I have now computed band gap, formation energy and mean nearest-neighbour distance for 13 crystals that contain oxygen with revPBE, running SIESTA, and the results are collected in the following table. Mean atomic masses follow from the formulas alone. They are not output of the calculations. Some of these crystals exist only on paper, and calculations of this kind cannot show whether each of them can be made.

```
crystal     structure  band gap (eV)  formation energy (eV/atom)  mean atomic mass (u)  mean nearest-neighbour distance (Å)
LiTaO3            R-3          4.459                      -2.625                 47.18                               1.9810
ZrSiO4           Cmmm          1.313                      -2.651                 30.55                               1.8789
Mn4CdO8          C2/m          0.000                      -1.625                 35.40                               1.9738
Ti2SnPbO6      P4/mmm          1.310                      -2.254                 51.76                               2.1489
HfSnPb2O6       Fm-3m          2.420                      -1.823                 80.76                               2.2589
HfSi3O8           R3m          4.850                      -2.695                 32.56                               1.6558
Cu2PbO2          C2/c          0.702                      -0.602                 73.26                               1.9815
TiSnPb2O6       Fm-3m          2.294                      -1.772                 67.70                               2.1744
KLiTa2O6           R3          2.673                      -2.652                 50.39                               2.0285
TaInO4           Cmcm          2.859                      -2.197                 59.96                               1.9112
TiSi3O8           R3m          4.117                      -2.657                 21.68                               1.6459
BaSr2Ti3O9       Cmmm          1.735                      -3.115                 40.01                               2.1511
NaInO          P4/mmm          0.000                      -0.922                 51.27                               2.3483
```

NaInO comes out with the largest mean nearest-neighbour distance in the table, 2.3483 Å, while the smallest mean nearest-neighbour distance, 1.6459 Å, belongs to TiSi3O8. Broadly, a crystal with a higher mean atomic mass also has a larger mean nearest-neighbour distance in these results.

I note an exception in TaInO4 compared with BaSr2Ti3O9: its mean atomic mass is higher (59.96 u versus 40.01 u), while its mean nearest-neighbour distance is smaller (1.9112 Å versus 2.1511 Å). The same kind of exception appears for Cu2PbO2 and NaInO. With 73.26 u, the mean atomic mass of Cu2PbO2 is higher than the 51.27 u of NaInO, yet the mean nearest-neighbour distance of Cu2PbO2, 1.9815 Å, is smaller than that of NaInO, 2.3483 Å.